**Outward shift of the neighbours, defect formation energy and maximum shift of a host atom of point defects in crystals that contain germanium**

The table lists the outward shift of the neighbours, defect formation energy and maximum shift of a host atom of 14 point defects in crystals that contain germanium, calculated with r2SCAN+rVV10 in the unnamed plane-wave code.

```
crystal     crystal structure                                             defect  mean outward shift of neighbours (Å)  defect formation energy (eV)  max. shift of a host atom (Å)
Ge4Sb2Te7                R-3m         Te vacancy (site 2 of 4), cell of 51 atoms                                 -0.22                          1.63                          0.236
Si3Ge2                   Imm2         Si vacancy (site 3 of 6), cell of 29 atoms                                 -0.15                          3.55                          0.203
ScGeSbTe4                 R3m                Sc-on-Sb antisite, cell of 28 atoms                                 -0.13                         -3.18                          0.230
SrNi2Ge              P6_3/mmc                       Ni vacancy, cell of 31 atoms                                  0.00                          0.55                          0.148
GeBi3SbSe7               P3m1  Sb-on-Se antisite (site 5 of 7), cell of 36 atoms                                  0.02                          1.68                          0.083
GeSb4Te7                P-3m1  Te-on-Sb antisite (site 2 of 2), cell of 36 atoms                                  0.02                          1.13                          0.053
Zr2V2SiGe                P4mm  Ge-on-Zr antisite (5-fold site), cell of 24 atoms                                  0.03                          3.84                          0.195
GeSe                     Pnma                Ge-on-Se antisite, cell of 32 atoms                                  0.04                          2.70                          0.195
SiGeO4                   Cmmm                Ge-on-Si antisite, cell of 24 atoms                                  0.06                          3.24                          0.079
Ge3SnSe2S2                 Pm  Sn-on-Ge antisite (site 4 of 4), cell of 32 atoms                                  0.09                         -0.44                          0.119
Ge4SnTe4Se                R3m  Sn-on-Ge antisite (site 2 of 4), cell of 30 atoms                                  0.11                         -0.37                          0.116
GeSb2S4                   R3m         Sb vacancy (site 2 of 2), cell of 27 atoms                                  0.11                          0.49                          0.544
GeBiSb3Se7               P3m1  Se-on-Sb antisite (site 3 of 3), cell of 36 atoms                                  0.11                          1.56                          0.211
ZrHfGe2O8                 I-4         Ge vacancy (site 1 of 2), cell of 23 atoms                                  0.12                         11.39                          0.128
```

At 0.544 Å, the maximum shift of a host atom of the Sb vacancy in GeSb2S4 is the largest in the table. At 0.053 Å, that of the Te-on-Sb antisite in GeSb4Te7 is the smallest. There is no clear link between outward shift of the neighbours and maximum shift of a host atom here.

Only neutral defects are considered, and the pure elements serve as the source and sink for exchanged atoms.